The following table reports calculated values of the shear modulus, Debye temperature and formation energy for 21 crystals of space group P2/m, obtained at the PET-OMat-S level in UPET.

\begin{tabular}{lrrr}
\hline
crystal & shear modulus (GPa) & elastic Debye temperature (K) & formation energy (eV/atom) \\
\hline
WMo3 & 120.5 & 413.52 & -0.01 \\
NbMoAs4 & 77.2 & 403.02 & -0.36 \\
Fe7Co5Ni2 & 48.7 & 360.27 & -0.02 \\
Co2CuAg & 55.5 & 347.56 & 0.33 \\
HfTaNb2N4 & 86.4 & 417.14 & -1.16 \\
CaLuScTe2Se2 & 25.0 & 229.91 & -1.60 \\
Zr2TiN3 & 132.8 & 659.17 & -1.76 \\
VWCN & 171.0 & 607.94 & -0.42 \\
Cr7W & 119.0 & 514.22 & 0.06 \\
AlCu2Ag & 32.3 & 284.46 & -0.04 \\
Zr2Hf3TiN6 & 135.3 & 533.94 & -1.79 \\
Hf2TiCrN4 & 134.3 & 549.52 & -1.43 \\
MnCoSb4 & 52.1 & 306.69 & -0.08 \\
CoNi2AuSn4 & 36.5 & 248.26 & -0.18 \\
Co4NiCu2Ru & 77.1 & 422.11 & 0.18 \\
Mn2FeNi & 90.9 & 483.24 & 0.05 \\
SrMgZnN2 & 70.3 & 520.34 & -0.55 \\
CrMoAs4 & 60.3 & 375.82 & -0.05 \\
Sc4Fe3CoRh4 & 56.6 & 370.73 & -0.53 \\
Ta7W & 39.7 & 198.17 & -0.01 \\
Al5Cu2Ru3 & 90.3 & 500.78 & -0.57 \\
\hline
\end{tabular}

In most of these crystals a higher Debye temperature is matched by a higher shear modulus, although this holds as a tendency rather than a rule. A counterexample is provided by SrMgZnN2, whose Debye temperature is higher than that of WMo3 (520.34 K against 413.52 K) while its shear modulus is lower (70.3 GPa against 120.5 GPa). The shear modulus spans the range from 25.0 GPa for CaLuScTe2Se2 to 171.0 GPa for VWCN. For the 3 crystals that contain titanium, the mean shear modulus comes to 134.1 GPa, and for the remaining crystals to 72.7 GPa.